The elastic constant C11 and elastic constant C13 of crystals that contain hafnium

Each row of the table is one of 9 crystals that contain hafnium. The elastic constant C11 and elastic constant C13 are given for each. The calculations used MACE-MPA-0 and were run in MACE.

| crystal | structure | C11 (GPa) | C13 (GPa) |
|---|---|---|---|
| Hf2Ti2CN | I-4m2 | 344.38 | 106.9 |
| HfNbO4 | R-3m | 404.54 | 239.5 |
| HfTaN | P4/nmm | 294.60 | 148.2 |
| Zr2HfVN4 | P4mm | 420.34 | 153.1 |
| Hf3CrC2N2 | P4mm | 451.62 | 123.9 |
| Hf4BiAsP2 | P-6m2 | 193.23 | 104.7 |
| Zr2HfCrN4 | P4mm | 408.41 | 150.2 |
| ZrHfSn2O6 | R3m | 213.32 | 71.3 |
| HfSiC2 | R3m | 175.80 | 104.5 |

For Hf3CrC2N2 the elastic constant C11 is 451.62 GPa. No crystal in the table goes above that. For HfSiC2 it is 175.80 GPa, and none goes below. A rough rule holds in this set. A higher elastic constant C11 tends to come with a higher elastic constant C13. Treat it as a tendency only. Not every pair follows the trend. For Hf3CrC2N2 the elastic constant C11 is 451.62 GPa and the elastic constant C13 is 123.9 GPa. For HfNbO4 they are 404.54 GPa and 239.5 GPa. So Hf3CrC2N2 has the higher elastic constant C11, but its elastic constant C13 is lower.